Below are band gaps of 6 crystals that contain arsenic. None of the values is measured. They were computed in FLEUR with LDA (VWN). These calculations start from structures relaxed with HSE06. Unlike the other columns, the mean atomic mass is taken from the formula.

| crystal | structure | mean atomic mass (u) | band gap (eV) |
|---|---|---|---|
| MgSnAs2 | I-42d | 73.2 | 0.37 |
| SrSiAs2 | I-42d | 66.4 | 0.74 |
| Mg2SiSnAs4 | I-4 | 61.9 | 0.93 |
| AlGaAsP | Pmm2 | 50.7 | 1.15 |
| MgSiAs2 | I-42d | 50.6 | 1.14 |
| B2AsN | P-4m2 | 27.6 | 0.00 |

For band gap, AlGaAsP leads with 1.15 eV. B2AsN comes last with 0.00 eV. In this set, the mean atomic mass does not follow the band gap in any clear way. Split the table by whether the crystals contain silicon. The 3 that do average 0.94 eV in band gap. The rest average 0.51 eV.

LDA (VWN) band gaps usually come out smaller than measured ones.